## Crystals of space group R3m: band gaps

We look at 11 crystals of space group R3m. Their band gaps were calculated with PBE0@PBE. The code was GPAW. The atomic positions and cells were first relaxed with PBEsol. Note on the mass column: it is taken from the formula, not from the calculations.

| crystal | mean atomic mass (u) | band gap (eV) |
|---|---|---|
| GaAlSb2 | 85.06 | 1.449 |
| AlGaSbP | 62.36 | 1.618 |
| SnSeS | 76.58 | 1.839 |
| B2SbAs | 54.58 | 1.889 |
| ZnHgSeS | 94.25 | 1.901 |
| LaTlAsCl | 113.42 | 3.167 |
| MgZnO2 | 30.42 | 4.186 |
| ZnAl3GaCdO8 | 32.60 | 5.277 |
| Ba2HF3 | 55.44 | 6.052 |
| Si3CO8 | 18.69 | 7.797 |
| Ca2ClF3 | 28.77 | 8.339 |

The band gap ranges from 1.449 eV for GaAlSb2 to 8.339 eV for Ca2ClF3. Compare mean atomic mass and band gap. In most cases, the crystal with the higher mean atomic mass has the smaller band gap. Compare LaTlAsCl with AlGaSbP. LaTlAsCl has the higher mean atomic mass: 113.42 u against 62.36 u. Its band gap is larger, though: 3.167 eV against 1.618 eV. The mean atomic mass of B2SbAs is 54.58 u. For Ba2HF3, it is 55.44 u, nearly the same. But the band gap values are 1.889 eV and 6.052 eV.

Keep in mind that some of these crystals exist only on paper. The calculations do not show which ones can be made.